This table brings together the volume per atom, bulk modulus and transverse speed of sound of 13 crystals that contain magnesium. The numbers come from calculations with PET-OMat-S in UPET.

```json
[
  {"crystal": "MgZn3O4 (Pm-3m)", "volume per atom (Å³)": 10.09, "bulk modulus (GPa)": 157.28, "transverse speed of sound (km/s)": 3.48},
  {"crystal": "MgTiPt2 (P4/mmm)", "volume per atom (Å³)": 15.85, "bulk modulus (GPa)": 128.86, "transverse speed of sound (km/s)": 2.02},
  {"crystal": "MgCdCu2O4 (Pm)", "volume per atom (Å³)": 12.82, "bulk modulus (GPa)": 102.76, "transverse speed of sound (km/s)": 1.97},
  {"crystal": "MgVAsP (P-6m2)", "volume per atom (Å³)": 17.01, "bulk modulus (GPa)": 88.49, "transverse speed of sound (km/s)": 2.96},
  {"crystal": "NaMgVO4 (Cmcm)", "volume per atom (Å³)": 12.44, "bulk modulus (GPa)": 82.27, "transverse speed of sound (km/s)": 3.66},
  {"crystal": "MgCu2 (P6/mmm)", "volume per atom (Å³)": 14.47, "bulk modulus (GPa)": 80.29, "transverse speed of sound (km/s)": 2.36},
  {"crystal": "MgAs2O6 (C2/m)", "volume per atom (Å³)": 13.11, "bulk modulus (GPa)": 54.84, "transverse speed of sound (km/s)": 2.96},
  {"crystal": "MgSnSe3 (R-3)", "volume per atom (Å³)": 25.36, "bulk modulus (GPa)": 52.05, "transverse speed of sound (km/s)": 1.99},
  {"crystal": "MgSiAs2 (P3m1)", "volume per atom (Å³)": 24.70, "bulk modulus (GPa)": 48.84, "transverse speed of sound (km/s)": 2.19},
  {"crystal": "MgTe (rock salt)", "volume per atom (Å³)": 26.63, "bulk modulus (GPa)": 46.14, "transverse speed of sound (km/s)": 2.59},
  {"crystal": "MgHgSe2 (P-4m2)", "volume per atom (Å³)": 28.83, "bulk modulus (GPa)": 42.59, "transverse speed of sound (km/s)": 1.66},
  {"crystal": "Mg5CdTe5Se (P31m)", "volume per atom (Å³)": 33.50, "bulk modulus (GPa)": 36.35, "transverse speed of sound (km/s)": 1.81},
  {"crystal": "Mg3ZnCd2Te6 (P31m)", "volume per atom (Å³)": 34.25, "bulk modulus (GPa)": 35.36, "transverse speed of sound (km/s)": 1.73}
]
```

Crystals with a larger volume per atom mostly have a lower bulk modulus, though the trend is not strict. Not every crystal fits, though. MgTiPt2 has a volume per atom of 15.85 Å³ against 12.44 Å³ for NaMgVO4, but its bulk modulus, at 128.86 GPa, is higher than the 82.27 GPa of NaMgVO4.

Among these crystals, Mg3ZnCd2Te6 has the largest volume per atom, at 34.25 Å³, while MgZn3O4 has the smallest volume per atom, at 10.09 Å³. Of all the crystals, 3 contain tellurium. Their mean volume per atom is 31.46 Å³, against 17.47 Å³ for the remaining ones.